This entry gives minimum direct gaps for 9 crystals of space group P3m1. The values come from rev-vdW-DF2 calculations in CP2K 2026.2. Structures were relaxed with PBE+D3(BJ) before these calculations. Unlike the other columns, the mean atomic mass is derived from the formula.

| crystal | mean atomic mass (u) | minimum direct gap (eV) |
|---|---|---|
| Ga3InS4 | 56.5 | 1.0 |
| Sn3Se5S | 87.0 | 0.8 |
| W2Se3S | 106.1 | 1.3 |
| W4TeSe7 | 118.0 | 1.2 |
| WMo3Se7S | 88.0 | 0.9 |
| WMoSe2S2 | 83.6 | 1.5 |
| WMo3Se5S3 | 80.2 | 1.5 |
| ZrHfSnSe6 | 95.8 | 0.9 |
| Hf4Se3S5 | 92.6 | 0.9 |

Mean minimum direct gap: 1.3 eV for the 5 crystals that contain tungsten, 0.9 eV for the rest. The minimum direct gap does not follow the mean atomic mass in any clear way in these data.